The table below lists the distance to the site's neighbours and substitution energy of 11 iron-doped crystals, calculated with PBE in Quantum ESPRESSO 7.5.

| crystal | crystal structure | defect | mean distance to neighbours (Å) | substitution energy (eV) |
|---|---|---|---|---|
| HfTiH4 | R-3m | Fe-doped, cell of 24 atoms | 1.83 | 2.26 |
| LiMnCoO4 | Imma | Fe-doped, cell of 28 atoms | 1.91 | 1.78 |
| SrTiO3 | cubic perovskite | Fe-doped, cell of 40 atoms | 1.95 | 6.13 |
| ZrMnO3 | R3c | Fe-doped, cell of 40 atoms | 2.17 | 1.18 |
| VB2 | P6/mmm | Fe-doped, cell of 24 atoms | 2.29 | 2.30 |
| BaPtSi | P2_13 | Fe-doped, cell of 24 atoms | 2.35 | 2.83 |
| TaCo2 | cubic Laves | Fe-doped, cell of 24 atoms | 2.36 | -0.04 |
| AlRh | CsCl type | Fe-doped, cell of 32 atoms | 2.54 | 1.28 |
| TiNbRu2 | Heusler | Fe-doped, cell of 32 atoms | 2.66 | 0.22 |
| RuMo | WC type | Fe-doped, cell of 36 atoms | 2.73 | 0.51 |
| Ta | bcc | Fe-doped, cell of 32 atoms | 2.78 | 0.01 |

Of all entries, Fe-doped SrTiO3 shows the highest substitution energy and Fe-doped TaCo2 the lowest, with values of 6.13 eV and -0.04 eV. In general, a higher substitution energy goes with a smaller distance to the site's neighbours, although the trend is not strict. The comparison of Fe-doped BaPtSi with Fe-doped LiMnCoO4 departs from the trend: the substitution energy is 2.83 eV for Fe-doped BaPtSi and 1.78 eV for Fe-doped LiMnCoO4, but the distance to the site's neighbours is 2.35 Å and 1.91 Å, so Fe-doped BaPtSi has the larger value. The mean substitution energy is 3.03 eV among the 3 crystals that contain oxygen and 1.17 eV among the others.